# Mean nearest-neighbour distance, density and density of states near the Fermi level of crystals of two elements from calculation

We calculated the mean nearest-neighbour distance, density and density of states near the Fermi level of 10 crystals of two elements with r2SCAN in VASP, and the table collects the results. The mean atomic mass was obtained from the chemical formula rather than from the calculations.

| crystal | structure | mean atomic mass (u) | mean nearest-neighbour distance (Å) | density (g/cm³) | DOS within 0.2 eV of the Fermi level (states/eV per atom) |
|---|---|---|---|---|---|
| TaW6 | Fmmm | 183.4 | 2.7411 | 18.781 | 0.36 |
| Re5Mo3 | P4/mmm | 152.4 | 2.6966 | 16.706 | 0.83 |
| AgAu3 | Pmmn | 174.7 | 2.8905 | 16.534 | 0.31 |
| IrMo | P-3m1 | 144.1 | 2.7082 | 15.839 | 0.86 |
| AlW | P3m1 | 105.4 | 2.7631 | 11.160 | 0.58 |
| Cu3Ag | Pmmn | 74.6 | 2.5589 | 9.539 | 0.32 |
| PtGe4 | Ccce | 97.1 | 2.5735 | 9.070 | 0.18 |
| Nb5Se4 | I4/m | 86.7 | 2.6371 | 7.614 | 0.51 |
| LaGe3 | Cu3Au type | 89.2 | 3.1392 | 6.771 | 0.56 |
| YSe | rock salt | 83.9 | 2.8795 | 5.838 | 0.49 |

Of all entries, IrMo has the highest density of states near the Fermi level (0.86 states/eV per atom) and PtGe4 has the lowest (0.18 states/eV per atom). The density of states near the Fermi level does not follow the mean nearest-neighbour distance in any clear way here.